**Minimum direct gaps for a set of crystals that contain gallium**

Using PySCF with LDA, we calculated the minimum direct gaps of 10 crystals that contain gallium. Here are the numbers. The geometries come from an earlier relaxation with PBE+D3(BJ). The mean atomic mass column is derived from the formula alone and is not part of the computed results.

| crystal | mean atomic mass (u) | minimum direct gap (eV) |
|---|---|---|
| Ga2SeS (P3m1) | 63 | 0.828 |
| GaS (P6_3mc) | 51 | 1.315 |
| Ga4TeSe3 (P3m1) | 80 | 0.270 |
| LiGaCl4 (C2/m) | 36 | 2.985 |
| GaS (P6_3/mmc) | 51 | 1.337 |
| Ga8Te2Se5S (P3m1) | 77 | 0.224 |
| ScGaO3 (P3m1) | 33 | 1.567 |
| YGaSe3 (P3m1) | 79 | 0.169 |
| Ga2TeSe (P3m1) | 87 | 0.213 |
| Ga3InS4 (P3m1) | 57 | 0.987 |

The minimum direct gap is largest for LiGaCl4 (2.985 eV) and smallest for YGaSe3 (0.169 eV). There is a tendency for a higher mean atomic mass to come with a smaller minimum direct gap, with some exceptions. One exception is Ga4TeSe3 compared with Ga8Te2Se5S: Ga4TeSe3 has the higher mean atomic mass of the two (80 u against 77 u), yet its minimum direct gap is larger (0.270 eV against 0.224 eV). The mean minimum direct gap is 0.341 eV for the group of 5 crystals that contain selenium, against 1.638 eV outside that group.